For 19 point defects in crystals that contain vanadium, substitution energy and change in volume per atom were calculated with PET-OMAD-S using UPET. The results are listed below.

```
crystal    crystal structure                                                               defect  substitution energy (eV)  change in volume (%)
TaNbVC3                 P3m1                                           Ti-doped, cell of 24 atoms                      -0.9                 -0.87
V6GaSi                  Pm-3                                           Ge-doped, cell of 32 atoms                      -0.8                 -0.14
V2AlC               P6_3/mmc                                           Ga-doped, cell of 32 atoms                      -0.1                 -0.14
TiVSiGe                   Pm  Ga-doped, −0.8% biaxial strain in the (010) plane, cell of 24 atoms                       0.0                  0.12
VCoSi           half-Heusler                                           As-doped, cell of 24 atoms                       0.1                  0.38
HfTaV4                 F-43m                                           Mo-doped, cell of 24 atoms                       0.1                 -0.79
Hf2V2SiGe               P4mm                                           Mo-doped, cell of 24 atoms                       0.2                  0.59
V3Pt                   Pm-3n                                           Ta-doped, cell of 32 atoms                       0.2                  1.18
TaVC                   P-3m1                                           Zr-doped, cell of 24 atoms                       0.2                  2.89
Ti3VSi8                 C222                                           Ta-doped, cell of 24 atoms                       0.3                  0.55
V5S4                    I4/m                                            P-doped, cell of 27 atoms                       0.5                  0.20
V3Si                   Pm-3n                                           Ge-doped, cell of 32 atoms                       0.5                  0.47
V                        bcc                                           Bi-doped, cell of 32 atoms                       0.6                  2.57
V5SiB2                I4/mcm                                           Hf-doped, cell of 32 atoms                       0.9                  2.30
BiVO4                 I4_1/a                                           Pb-doped, cell of 24 atoms                       1.2                  0.65
TiVRuC                 P-3m1                                            B-doped, cell of 32 atoms                       1.6                  0.58
V3Pd                   Pm-3n                                           Ag-doped, cell of 32 atoms                       1.7                  0.41
ZrTiVN3                 P3m1                                            P-doped, cell of 24 atoms                       2.4                  4.96
ZrHfV4                 F-43m                                           Na-doped, cell of 24 atoms                       2.8                  1.23
```

Substitution energy and change in volume per atom tend to rise together: where substitution energy is higher, change in volume per atom is usually larger. Ag-doped V3Pd and Zr-doped TaVC do not fit this pattern. Substitution energy is higher for Ag-doped V3Pd (1.7 eV against 0.2 eV), while its change in volume per atom is smaller (0.41 % against 2.89 %). Substitution energy is highest for Na-doped ZrHfV4 (2.8 eV) and lowest for Ti-doped TaNbVC3 (-0.9 eV).